### The energy above the bulk and minimum direct gap of single layers that contain fluorine

For 10 single layers that contain fluorine, the energy above the bulk and minimum direct gap were calculated with PBE+D3(BJ) using GPAW 26.7.0 and are given below.

| crystal | energy above the bulk (J/m²) | minimum direct gap (eV) |
|---|---|---|
| Sc2Br3F3 | 0.18 | 3.19 |
| TiSnF8 | 0.26 | 3.95 |
| BaSnF4 | 0.26 | 4.45 |
| SrIF | 0.28 | 4.67 |
| AlOF | 0.29 | 5.72 |
| CaClF | 0.30 | 3.74 |
| BiAsN2F2 | 0.31 | 2.34 |
| Ti2BrN2F | 0.33 | 0.62 |
| MoAsF | 0.44 | 1.44 |
| ZrPbS2F2 | 0.69 | 2.05 |

AlOF has the largest minimum direct gap in the table at 5.72 eV, while Ti2BrN2F has the smallest at 0.62 eV. In most cases, the minimum direct gap is smaller where the energy above the bulk is higher. The trend does not hold for AlOF and Sc2Br3F3. Although the energy above the bulk of AlOF is higher (0.29 J/m² versus 0.18 J/m²), its minimum direct gap, 5.72 eV, is larger than that of Sc2Br3F3, 3.19 eV.